The table below lists c-axis product of resistivity and mean free path, density, density of states near the Fermi level and basal-plane Drude plasma energy for 10 crystals that contain iridium. All values were calculated with r2SCAN in the unnamed code.

```
crystal   structure  c-axis product of resistivity and mean free path (×10⁻¹⁶ Ω m²)  density (g/cm³)  DOS within 0.2 eV of the Fermi level (states/eV per atom)  basal-plane Drude plasma energy (eV)
SrIrGe3        I4mm                                                           14.24              8.2                                                       0.33                                   3.7
IrSn      NiAs type                                                           14.68             13.3                                                       0.37                                   7.0
AlCuAgIr       P3m1                                                           12.01             11.3                                                       0.38                                   6.6
NbAl2Ir      P4/mmm                                                           20.85              9.3                                                       0.52                                   6.2
SrIrAs     P6_3/mmc                                                           60.31              8.5                                                       0.76                                   6.1
Cu2Ir        I4/mmm                                                           18.17             14.1                                                       0.83                                   7.8
NiIrGe       P4/nmm                                                            8.86             13.6                                                       0.89                                   3.5
Cu2RhIr        P3m1                                                            8.88             13.5                                                       0.90                                   6.2
AgIr        WC type                                                           43.59             16.0                                                       1.05                                   7.4
Pt3Ir        P4/mmm                                                            6.11             21.5                                                       1.53                                   7.6
```

The basal-plane Drude plasma energy ranges from 3.5 eV for NiIrGe to 7.8 eV for Cu2Ir. Crystals with a higher basal-plane Drude plasma energy tend to have a higher density as well. NbAl2Ir and NiIrGe go against this trend: NbAl2Ir has the higher basal-plane Drude plasma energy of the two (6.2 eV against 3.5 eV), yet its density is lower (9.3 g/cm³ against 13.6 g/cm³).